Crystals that contain lead: minimum direct gaps

The table covers 7 crystals that contain lead. Its columns give the minimum direct gaps, computed with PBEsol in FLEUR MaX-R8.1. The calculations used structures already relaxed with a different method, PBE. One column is different: the mean atomic mass is taken from the formula, not from the calculations.

| crystal | structure | mean atomic mass (u) | minimum direct gap (eV) |
|---|---|---|---|
| SnPb4Te2Se3 | Cm | 143.96 | 0.34 |
| Pb2SeS | R-3m | 131.36 | 0.37 |
| SnPbO3 | Amm2 | 74.78 | 1.75 |
| Zr2HfPb3O9 | P4/mmm | 75.10 | 2.35 |
| SrZrTiPbO6 | F-43m | 52.99 | 2.42 |
| MgPb2Br6 | P-3m1 | 102.01 | 2.79 |
| HfAl2PbO6 | Imm2 | 53.56 | 3.32 |

Of all the crystals here, HfAl2PbO6 has the largest minimum direct gap: 3.32 eV. At the other end sits SnPb4Te2Se3, with 0.34 eV. Here minimum direct gap and mean atomic mass mostly move in opposite directions. A larger minimum direct gap usually comes with a lower mean atomic mass. MgPb2Br6 is an exception. Its minimum direct gap is larger than that of SnPbO3 (2.79 eV against 1.75 eV). Yet its mean atomic mass is higher: 102.01 u against 74.78 u.